# Comparing crystals of two elements by Fermi velocity and density of states near the Fermi level

None of the numbers below were measured. The Fermi velocity and density of states near the Fermi level of these 13 crystals of two elements were calculated with optB88-vdW in VASP. These calculations start from structures that had already been relaxed with another method, r2SCAN. The average atomic mass comes from the chemical formula rather than from the calculations.

| crystal | structure | mean Fermi velocity (×10⁵ m/s) | mean atomic mass (u) | DOS within 0.2 eV of the Fermi level (states/eV per atom) |
|---|---|---|---|---|
| InCu | R-3m | 12.096 | 89.2 | 0.36 |
| InCu | CsCl type | 11.182 | 89.2 | 0.39 |
| YbSi | Cmcm | 4.162 | 100.6 | 0.40 |
| CrTe | NiAs type | 3.692 | 89.8 | 0.52 |
| TaW | Cmme | 5.841 | 182.4 | 0.71 |
| Nb2Mo | I4/mmm | 5.432 | 93.9 | 0.88 |
| LaSi | Cmcm | 3.062 | 83.5 | 0.91 |
| TaW | R-3m | 4.943 | 182.4 | 1.14 |
| V2Mo | I4/mmm | 4.037 | 65.9 | 1.18 |
| NbW | R-3m | 4.872 | 138.4 | 1.18 |
| Hf2Mo | I4/mmm | 3.195 | 151.0 | 1.43 |
| TiW | R-3m | 3.775 | 115.9 | 1.51 |
| Ti2Mo | I4/mmm | 2.522 | 63.9 | 1.67 |

Here density of states near the Fermi level and Fermi velocity pull in opposite directions. Where the density of states near the Fermi level is higher, the Fermi velocity is usually lower. TaW (R-3m) and CrTe go against this trend. TaW (R-3m) has the higher density of states near the Fermi level (1.14 states/eV per atom against 0.52 states/eV per atom), yet its Fermi velocity is higher, at 4.943 ×10⁵ m/s against 3.692 ×10⁵ m/s. The comparison of Nb2Mo with YbSi also goes against the trend. The density of states near the Fermi level of Nb2Mo is higher (0.88 states/eV per atom versus 0.40 states/eV per atom), while its Fermi velocity (5.432 ×10⁵ m/s) is higher than that of YbSi (4.162 ×10⁵ m/s).